Longitudinal speed of sound, lattice parameter a and elastic constant C11 for a set of crystals with the fcc structure

The following 7 crystals with the fcc structure are listed with their longitudinal speed of sound, lattice parameter a and elastic constant C11, as calculated with rVV10 in the program VASP.

```
crystal,longitudinal speed of sound (km/s),a (Å),C11 (GPa)
Au,2.953,4.211,143.6
Ag,3.606,4.172,111.9
Pt,3.820,4.023,276.1
Pd,4.381,3.980,190.0
Tc,6.490,3.904,412.7
Cu,4.821,3.652,170.0
Ni,5.943,3.538,265.8
```

Among these crystals, the longitudinal speed of sound is highest for Tc and lowest for Au, at 6.490 km/s and 2.953 km/s respectively. On the whole, the crystals whose lattice parameter a is larger are those whose longitudinal speed of sound is lower. The trend does not hold everywhere. Compared with Cu, Tc has a larger lattice parameter a (3.904 Å against 3.652 Å), but its longitudinal speed of sound is higher (6.490 km/s against 4.821 km/s).